# Crystals with the rutile structure that contain oxygen: calculated elastic constant C44, lattice parameter c, mean nearest-neighbour distance and Young's modulus

For each of the 6 crystals with the rutile structure that contain oxygen below, the elastic constant C44, lattice parameter c, mean nearest-neighbour distance and Young's modulus were calculated with PET-OMat-S, using UPET.

| crystal | C44 (GPa) | c (Å) | mean nearest-neighbour distance (Å) | Young's modulus (GPa) |
|---|---|---|---|---|
| ZrO2 | 91.2 | 3.2652 | 2.12 | 224.32 |
| RuO2 | 115.8 | 3.1394 | 1.96 | 284.64 |
| NbO2 | 81.6 | 2.9512 | 2.04 | 248.81 |
| TiO2 | 116.4 | 2.9669 | 1.96 | 281.98 |
| SiO2 | 228.8 | 2.6899 | 1.77 | 471.71 |
| HfO2 | 103.5 | 3.2228 | 2.10 | 259.24 |

On the whole, the mean nearest-neighbour distance tends to be smaller where the Young's modulus is higher. HfO2 does not follow this pattern: its Young's modulus is higher than that of NbO2 (259.24 GPa against 248.81 GPa), yet its mean nearest-neighbour distance is larger (2.10 Å against 2.04 Å). Of the crystals listed, SiO2 has the highest Young's modulus (471.71 GPa) and ZrO2 the lowest (224.32 GPa). For TiO2 281.98 GPa, ZrO2 224.32 GPa, HfO2 259.24 GPa, which differ only in one element taken from successive rows of the same group, the Young's modulus does not vary monotonically.